Computed change in volume per atom and distance to the site's neighbours for point defects in crystals that contain silicon

Calculated change in volume per atom and distance to the site's neighbours (method r2SCAN, code GPAW) are tabulated for 10 point defects in crystals that contain silicon.

<table>
<tr><th>crystal</th><th>crystal structure</th><th>defect</th><th>change in volume (%)</th><th>mean distance to neighbours (Å)</th></tr>
<tr><td>Si2GeC</td><td>R3m</td><td>12.5% Al, +0.5% biaxial strain in the (0001) plane</td><td>1.1</td><td>2.14</td></tr>
<tr><td>ZrCuSiAs</td><td>P4/nmm</td><td>Sn-doped, cell of 32 atoms</td><td>1.3</td><td>2.72</td></tr>
<tr><td>WMoSi3Ge</td><td>P4mm</td><td>Pb-doped, cell of 24 atoms</td><td>6.1</td><td>2.83</td></tr>
<tr><td>WMoSi4</td><td>P2</td><td>Ga-doped, cell of 36 atoms</td><td>0.5</td><td>2.65</td></tr>
<tr><td>Si5Pb</td><td>P3m1</td><td>Ga-doped, cell of 24 atoms</td><td>-2.7</td><td>2.39</td></tr>
<tr><td>ZrTi2TaSi8</td><td>Pmm2</td><td>12.5% Sb</td><td>6.5</td><td>2.70</td></tr>
<tr><td>TiSi</td><td>Cmmm</td><td>25% Hf</td><td>6.5</td><td>2.82</td></tr>
<tr><td>Si3Ge5</td><td>P3m1</td><td>8.33% Sb</td><td>2.3</td><td>2.62</td></tr>
<tr><td>SiGe15</td><td>P3m1</td><td>6.67% Bi</td><td>5.9</td><td>2.79</td></tr>
<tr><td>Si7Ge</td><td>Pm</td><td>Bi-doped, cell of 32 atoms</td><td>2.1</td><td>2.65</td></tr>
</table>

The largest distance to the site's neighbours belongs to Pb-doped WMoSi3Ge and the smallest distance to the site's neighbours to Si2GeC with 12.5% Al. Where the change in volume per atom is larger, the distance to the site's neighbours is usually larger too. ZrTi2TaSi8 with 12.5% Sb and SiGe15 with 6.67% Bi do not follow this: ZrTi2TaSi8 with 12.5% Sb has the larger change in volume per atom (6.5 % against 5.9 %), but its distance to the site's neighbours is smaller (2.70 Å against 2.79 Å). Si3Ge5 with 8.33% Sb versus Sn-doped ZrCuSiAs is a further counterexample: the change in volume per atom is larger for Si3Ge5 with 8.33% Sb (2.3 % against 1.3 %), whereas the distance to the site's neighbours is smaller for Si3Ge5 with 8.33% Sb (2.62 Å against 2.72 Å).